Computed change in volume per atom and distance to the site's neighbours for tin-doped crystals

Here are 11 tin-doped crystals, each with its change in volume per atom and distance to the site's neighbours. The numbers come from calculations with PBE, run in VASP 6.6.1.

| crystal | crystal structure | defect | change in volume (%) | mean distance to neighbours (Å) |
|---|---|---|---|---|
| Al2AsP | P3m1 | Sn-doped, cell of 36 atoms | 1.479 | 2.6114 |
| Ga3In3Sb4P2 | C222 | Sn-doped, cell of 24 atoms | 0.848 | 2.8462 |
| Ga4In2As3P3 | P3m1 | Sn-doped, cell of 36 atoms | 0.471 | 2.6398 |
| GaInAsP | Pmm2 | Sn-doped, cell of 32 atoms | 1.122 | 2.6181 |
| GaInAs2 | R3m | Sn-doped, +0.8% biaxial strain in the (0001) plane, cell of 28 atoms | 0.967 | 2.7212 |
| AlInSbP | P3m1 | Sn-doped, cell of 36 atoms | 0.332 | 2.7318 |
| AlP | zinc blende | Sn-doped, cell of 54 atoms | 0.655 | 2.5387 |
| Si4GeC3 | P-43m | Sn-doped, cell of 32 atoms | 2.587 | 2.2753 |
| Si | Ia-3 | Sn-doped, cell of 32 atoms | 1.899 | 2.6051 |
| Sc3InN4 | I4/mmm | Sn-doped, cell of 32 atoms | -0.159 | 2.2690 |
| Al3Ga3SbAs5 | P3m1 | Sn-doped, cell of 48 atoms | 1.484 | 2.6794 |

The change in volume per atom spans a range from -0.159 % for Sn-doped Sc3InN4 to 2.587 % for Sn-doped Si4GeC3. In this table, the change in volume per atom and the distance to the site's neighbours show no clear relation.